# Point defects in crystals that contain tellurium: distance to the site's neighbours and maximum gap near the Fermi level

This brief covers 12 point defects in crystals that contain tellurium. For each, it gives distance to the site's neighbours and maximum gap near the Fermi level. The values come from PBE calculations run in Quantum ESPRESSO 7.5.

| crystal | crystal structure | defect | mean distance to neighbours (Å) | max. gap near the Fermi level (eV) |
|---|---|---|---|---|
| MgCdTe2 | P3m1 | Br-doped, cell of 36 atoms | 3.0714 | 1.161 |
| Pb3TeSe2 | C2/m | I-doped, cell of 30 atoms | 3.4316 | 0.511 |
| K2MnTe2 | Ibam | Bi-doped, cell of 30 atoms | 3.1595 | 0.577 |
| Bi2Te3 | – | S-doped, sheet, cell of 35 atoms | 3.1296 | 0.902 |
| Rb2TeS | P3 | Bi-doped, cell of 36 atoms | 2.5677 | 0.372 |
| Zn4TeS3 | P-43m | I-doped, cell of 32 atoms | 2.8054 | 1.047 |
| Al2CdTe4 | I-4 | In-doped, cell of 35 atoms | 2.9826 | 1.211 |
| Zn2Pb4Te5Se | Pm | 10% P | 2.8230 | 0.227 |
| ZnHg2Te3 | C2 | Au-doped, cell of 24 atoms | 2.6711 | 0.320 |
| Zn4TeSe3 | P-43m | P-doped, cell of 32 atoms | 2.3164 | 1.060 |
| MgZnCd2Te4 | I-4 | Cu-doped, cell of 32 atoms | 2.6529 | 1.021 |
| AlCuTe2 | I-42d | Hg-doped, cell of 32 atoms | 2.8326 | 0.861 |

No clear trend links the maximum gap near the Fermi level to the distance to the site's neighbours here.